We now look at 10 crystals that contain platinum. Their density and mean nearest-neighbour distance, as given below, come from EAM calculations carried out in LAMMPS. The mean atomic mass is simply worked out from the formula, so it is not a result of the calculations.

| crystal | mean atomic mass (u) | density (g/cm³) | mean nearest-neighbour distance (Å) |
|---|---|---|---|
| Fe7Pt (Im-3m) | 73.2 | 10.552 | 2.4648 |
| AlCoPt (half-Heusler) | 93.7 | 10.054 | 2.4702 |
| CoCu3Pt2 (P3m1) | 106.6 | 14.237 | 2.5495 |
| Fe6PdPt (P4/mmm) | 79.6 | 10.740 | 2.5735 |
| Co2NiPt3 (Cmmm) | 127.0 | 16.478 | 2.6060 |
| AgPt (Pm) | 151.5 | 16.235 | 2.7178 |
| PdPt (I4_1/amd) | 150.8 | 17.003 | 2.7456 |
| Au3Pt2 (R-3m) | 196.2 | 18.698 | 2.8130 |
| Au2Pt (I4/mmm) | 196.3 | 19.881 | 2.8228 |
| Ta8Pt (I4/mmm) | 182.5 | 16.937 | 2.8453 |

For the mean nearest-neighbour distance, the two extremes are Ta8Pt, at 2.8453 Å, and Fe7Pt, at 2.4648 Å. Crystals with a larger mean nearest-neighbour distance mostly have a higher mean atomic mass as well, although this is a tendency rather than a strict rule. Compare Fe6PdPt with AlCoPt. Although the mean nearest-neighbour distance of Fe6PdPt (2.5735 Å) is larger than that of AlCoPt (2.4702 Å), the mean atomic mass of Fe6PdPt (79.6 u) is lower than that of AlCoPt (93.7 u).